Computed degree of spin polarisation near the Fermi level and density of states near the Fermi level for crystals that contain oxygen

The table lists the degree of spin polarisation near the Fermi level and density of states near the Fermi level of 10 crystals that contain oxygen. All values were calculated with PBE in the unnamed plane-wave code.

| crystal | degree of spin polarisation (%) | DOS within 0.2 eV of the Fermi level (states/eV per atom) |
|---|---|---|
| Mn2Bi2Se2O3 (I4/mmm) | 3.06 | 0.33 |
| HfCdCu2O4 (P-3m1) | 10.67 | 0.44 |
| BaSrRuPbO6 (I-4) | 14.44 | 0.21 |
| SrVO3 (cubic perovskite) | 15.99 | 0.34 |
| Ca2TiRuO6 (P4/mmm) | 24.56 | 0.34 |
| Ca2RuSnO6 (P4/mmm) | 33.73 | 0.29 |
| BaLaRu2O6 (Fm-3m) | 38.56 | 0.58 |
| Zn2Cu3O5 (R-3m) | 46.32 | 0.60 |
| LaYV2O6 (P4/mmm) | 52.42 | 0.67 |
| NiAgO2 (R-3m) | 76.83 | 0.52 |

On the whole, the density of states near the Fermi level and the degree of spin polarisation near the Fermi level rise together, though not in every case. HfCdCu2O4 and Ca2RuSnO6 run the other way. The density of states near the Fermi level of HfCdCu2O4, at 0.44 states/eV per atom, is higher than the 0.29 states/eV per atom of Ca2RuSnO6, yet the degree of spin polarisation near the Fermi level of HfCdCu2O4 is lower, at 10.67 % against 33.73 %. The density of states near the Fermi level is highest for LaYV2O6 (0.67 states/eV per atom) and lowest for BaSrRuPbO6 (0.21 states/eV per atom).